For 13 crystals of space group R-3m that contain tin I ran r2SCAN calculations in the unnamed code. The table shows the resulting Poisson's ratio and elastic constant C12. The average atomic mass is fixed by the formula, so it doesn't depend on the calculations.

```
crystal    Poisson's ratio  mean atomic mass (u)  C12 (GPa)
GeSn4Te5            0.2087                118.55       16.8
SnN3                0.2908                 40.18      105.8
ZrSn3S8             0.2397                 58.65       25.3
SiSn                0.2851                 73.40       37.0
MgSn2P2             0.2524                 64.73       45.9
RbKSn2O3            0.1810                 58.57       24.7
Sn2SeS3             0.2325                 68.76       23.4
MgSn2Bi2            0.2746                135.94       26.0
MgSn2Sb2            0.2614                101.05       28.9
Ir3Sn2S2            0.2829                125.46       99.3
SiSn4               0.2566                100.58       31.6
MgSn2As2            0.2520                 82.31       39.5
MgSn3C4N8           0.3459                 33.78       41.7
```

SnN3 has the highest elastic constant C12 in the table at 105.8 GPa, and GeSn4Te5 has the lowest elastic constant C12 at 16.8 GPa. Crystals with a higher Poisson's ratio mostly have a higher elastic constant C12 as well, though not in every case.

It doesn't hold for every pair. For MgSn2Bi2 I get a Poisson's ratio of 0.2746 and an elastic constant C12 of 26.0 GPa, for MgSn2As2 a Poisson's ratio of 0.2520 and an elastic constant C12 of 39.5 GPa, so MgSn2Bi2 has the higher Poisson's ratio but its elastic constant C12 is lower. Replacing one element by the next one down its group (MgSn2P2 45.9 GPa, MgSn2As2 39.5 GPa, MgSn2Sb2 28.9 GPa, MgSn2Bi2 26.0 GPa) lowers the elastic constant C12 every time. With a Poisson's ratio of 0.2908 for SnN3 and 0.2851 for SiSn, the two are close, yet the elastic constant C12 comes out at 105.8 GPa and 37.0 GPa.